Below are HSE06@PBE values of ionisation energy and electron affinity for 13 films with (11-20) faces, all calculated with GPAW. Lattice parameters and atomic positions were fixed at the values from a PBE relaxation.

| crystal | crystal structure | film | ionisation energy (eV) | electron affinity (eV) |
|---|---|---|---|---|
| LiNbO3(11-20) | R3c | 10.4 Å | 7.84 | 2.8 |
| CsSbF6(11-20) | R-3 | 8.2 Å | 11.40 | 3.8 |
| InP(11-20) | wurtzite | 6.3 Å | 5.87 | 4.0 |
| CdPbTeS(11-20) | R3m | 6.4 Å | 5.49 | 3.0 |
| CdPbSeS(11-20) | R3m | 6.2 Å | 5.70 | 3.0 |
| GeTe(11-20) | R3m | 16.9 Å | 4.96 | 3.9 |
| TlBiS2(11-20) | R-3m | 8.3 Å | 5.28 | 3.1 |
| K2NaCl3(11-20) | P-3m1 | 8.6 Å | 7.02 | 1.4 |
| SiGe(11-20) | R3m | 9.9 Å, H-capped | 4.89 | 3.3 |
| ZnSiN2(11-20) | R3m | 4.6 Å | 6.55 | 4.3 |
| Ca2NF(11-20) | R-3m | 7.1 Å | 3.59 | 1.8 |
| BeCdHgTe3(11-20) | P3m1 | 4.5 Å | 5.85 | 3.3 |
| LaAgO2(11-20) | R-3m | 5.8 Å | 5.03 | 1.6 |

Values of electron affinity range from 1.4 eV for K2NaCl3(11-20) to 4.3 eV for ZnSiN2(11-20). Within these crystals, the electron affinity gives little guide to the ionisation energy.